Films with (0001) faces: density of states near the Fermi level, work function and net spin moment per atom

The table below lists the density of states near the Fermi level, work function and net spin moment per atom of 7 films with (0001) faces, calculated with r2SCAN in the unnamed code. The crystal structures were relaxed with PBE before these calculations.

| crystal | crystal structure | film | DOS within 0.2 eV of the Fermi level (states/eV per atom) | work function (eV) | net moment per atom (μB) |
|---|---|---|---|---|---|
| MnFe3Co(0001) | – | 8 Å, Mn at the surface | 0.6 | 3.543 | 2.919 |
| Fe3Co2(0001) | R-3m | 8.2 Å | 0.6 | 4.433 | 2.457 |
| Fe3CoNi(0001) | – | 8 Å, Ni at the surface | 0.7 | 4.432 | 2.260 |
| Fe3CoPd(0001) | – | 8 Å, Pd at the surface | 0.7 | 4.399 | 2.194 |
| Co(0001) | – | 14 Å, Co at the surface | 0.7 | 4.968 | 1.806 |
| Co5Ag2(0001) | – | 14 Å, Ag at the surface | 0.7 | 4.822 | 1.279 |
| Fe2Ni9Pt(0001) | P-3m1 | 18.6 Å | 0.7 | 5.135 | 1.123 |

The net spin moment per atom ranges from 1.123 μB for Fe2Ni9Pt(0001) up to 2.919 μB for MnFe3Co(0001). A larger net spin moment per atom tends to come with a smaller work function in this table. Fe3Co2(0001) and Fe3CoPd(0001) go against this: Fe3Co2(0001) has a net spin moment per atom of 2.457 μB and Fe3CoPd(0001) one of 2.194 μB, but the work function is 4.433 eV for Fe3Co2(0001) and 4.399 eV for Fe3CoPd(0001), so that of Fe3Co2(0001) is larger.